### Table of distance to the site's neighbours, change in volume per atom and substitution energy for selenium-doped crystals

Below are the distance to the site's neighbours, change in volume per atom and substitution energy of 12 selenium-doped crystals. All values come from PET-OMat-S calculations run in UPET.

| crystal | crystal structure | defect | mean distance to neighbours (Å) | change in volume (%) | substitution energy (eV) |
|---|---|---|---|---|---|
| InTe | rock salt | Se-doped, cell of 32 atoms | 3.0473 | -1.0 | -0.2 |
| Zr2Ge2PCl | P4mm | Se-doped, cell of 24 atoms | 2.8394 | 1.3 | -0.7 |
| Al3In3Sb4P2 | P3m1 | Se-doped, cell of 36 atoms | 2.8184 | 1.4 | -0.4 |
| In2AsP | Pmn2_1 | Se-doped, cell of 32 atoms | 2.7744 | 0.6 | -0.5 |
| AlIn3BiAs3 | Amm2 | Se-doped, cell of 32 atoms | 2.7263 | -1.6 | -1.7 |
| GaP | I-4m2 | Se-doped, +2.4% biaxial strain in the (001) plane, cell of 32 atoms | 2.5791 | 0.8 | -0.1 |
| Hf4C3N | Pm-3m | Se-doped, cell of 32 atoms | 2.5168 | 3.8 | 2.3 |
| V5S4 | I4/m | Se-doped, cell of 27 atoms | 2.5128 | 1.1 | 0.7 |
| ZnGaPS | R3m | Se-doped, cell of 28 atoms | 2.4823 | 1.0 | 0.2 |
| Co2B | I4/mcm | Se-doped, cell of 24 atoms | 2.3126 | 6.1 | 3.0 |
| S | P3_121 | Se-doped, cell of 27 atoms | 2.2339 | 0.7 | 0.1 |
| KB6 | Pm-3m | Se-doped, cell of 28 atoms | 2.0608 | 5.9 | 0.1 |

Of all the crystals listed, Se-doped InTe has the largest distance to the site's neighbours at 3.0473 Å, while Se-doped KB6 has the smallest at 2.0608 Å. Crystals with a larger distance to the site's neighbours tend to have a lower substitution energy, though not in every case. One exception is Se-doped InTe compared with Se-doped AlIn3BiAs3: Se-doped InTe has the larger distance to the site's neighbours of the two (3.0473 Å against 2.7263 Å), yet its substitution energy is higher (-0.2 eV against -1.7 eV). The defects are neutral, and their energies are for atoms exchanged with the pure elements.